Calculated elastic constant C12, longitudinal speed of sound and band gap of crystals that contain nitrogen

Calculated values of elastic constant C12, longitudinal speed of sound and band gap are tabulated for 6 crystals that contain nitrogen. The method is rev-vdW-DF2 and the program CP2K.

```
crystal          C12 (GPa)  longitudinal speed of sound (km/s)  band gap (eV)
TiMoN2 (P4/mmm)     332.74                               8.094            0.0
WN (wurtzite)       247.31                               5.390            0.0
HfTiN2 (P4/mmm)     203.46                               7.165            0.0
Si3N4 (I-43d)       188.03                              11.429            4.0
NbN (I4_1md)        148.22                               8.829            0.3
Sc2AlN3 (P-3m1)     117.58                               9.930            0.4
```

There is a general tendency for the longitudinal speed of sound to increase with the band gap.